# Minimum optical phonon frequency and mean nearest-neighbour distance of crystals that contain lutetium

13 crystals that contain lutetium were calculated with SevenNet-0 in SevenNet. The table gives their minimum optical phonon frequency and mean nearest-neighbour distance.

| crystal | structure | min. optical phonon at Γ (cm⁻¹) | mean nearest-neighbour distance (Å) |
|---|---|---|---|
| LuScPCl | R3m | 103.3 | 2.6492 |
| LuScTe2 | R-3m | 75.6 | 2.9571 |
| LuY2ScO6 | P3m1 | 63.7 | 2.2222 |
| RbLuSe2 | R-3m | 58.7 | 2.9979 |
| La2LuScO6 | P3m1 | 48.5 | 2.2383 |
| La2LuY3O9 | P3m1 | 45.7 | 2.3211 |
| La2LuYO6 | Pm | 38.6 | 2.2575 |
| LuTaN2F2 | P-4m2 | -101.6 | 2.0675 |
| LuTaO4 | P-4m2 | -122.5 | 2.0973 |
| LuPb2AsSe6 | P4/mmm | -143.6 | 2.7500 |
| LuAlO3 | I4/mcm | -196.8 | 1.9562 |
| Lu2ScAlO6 | P4/mmm | -262.1 | 2.0275 |
| LuYGa2O6 | P4/mmm | -322.0 | 2.0672 |

The minimum optical phonon frequency is highest for LuScPCl at 103.3 cm⁻¹ and lowest for LuYGa2O6 at -322.0 cm⁻¹. As a rule, the entries with larger mean nearest-neighbour distances also show higher minimum optical phonon frequencies.

LuPb2AsSe6 and LuY2ScO6 go against this: LuPb2AsSe6 has the larger mean nearest-neighbour distance (2.7500 Å against 2.2222 Å), yet its minimum optical phonon frequency is lower, -143.6 cm⁻¹ against 63.7 cm⁻¹. RbLuSe2 is another exception. Its mean nearest-neighbour distance is larger than that of LuScPCl (2.9979 Å against 2.6492 Å), yet its minimum optical phonon frequency is lower than that of LuScPCl (58.7 cm⁻¹ against 103.3 cm⁻¹). The 3 crystals that contain lanthanum have a mean minimum optical phonon frequency of 44.3 cm⁻¹, the others one of -84.7 cm⁻¹. A negative frequency in this table is an imaginary frequency. It shows that the crystal is not stable in the structure used here.